For 11 sheets that contain tin, the table gives the effective hole mass and ionisation energy as calculated with PBEsol. The calculations were run in VASP.

```json
[
  {"crystal": "ZrSnS4", "hole mass (mₑ)": 0.45, "ionisation energy (eV)": 6.501},
  {"crystal": "GeSnBi4S8", "hole mass (mₑ)": 0.74, "ionisation energy (eV)": 5.811},
  {"crystal": "SnS", "hole mass (mₑ)": 0.16, "ionisation energy (eV)": 4.454},
  {"crystal": "GeSnBi4Se8", "hole mass (mₑ)": 0.47, "ionisation energy (eV)": 5.410},
  {"crystal": "SnTe", "hole mass (mₑ)": 0.05, "ionisation energy (eV)": 4.058},
  {"crystal": "HfSn3Se4S4", "hole mass (mₑ)": 0.40, "ionisation energy (eV)": 6.176},
  {"crystal": "HgSnSe2", "hole mass (mₑ)": 0.72, "ionisation energy (eV)": 5.514},
  {"crystal": "GeSnBi4Te8", "hole mass (mₑ)": 0.56, "ionisation energy (eV)": 4.922},
  {"crystal": "Ge3Sn3Se8S4", "hole mass (mₑ)": 0.35, "ionisation energy (eV)": 5.817},
  {"crystal": "GeSn2Se4S2", "hole mass (mₑ)": 0.39, "ionisation energy (eV)": 5.933},
  {"crystal": "Pt3SnSe8", "hole mass (mₑ)": 0.58, "ionisation energy (eV)": 5.535}
]
```

- The lowest ionisation energy belongs to SnTe, at 4.058 eV. The highest belongs to ZrSnS4, at 6.501 eV.
- I don't see a clear connection between the ionisation energy and the effective hole mass in these results.
- GeSnBi4S8 and Ge3Sn3Se8S4 have nearly the same ionisation energy (5.811 eV and 5.817 eV), but clearly different effective hole masses: 0.74 mₑ against 0.35 mₑ.
- If you separate the 6 crystals that contain sulfur from the others, the mean ionisation energy comes to 5.782 eV for them and 5.088 eV for the rest.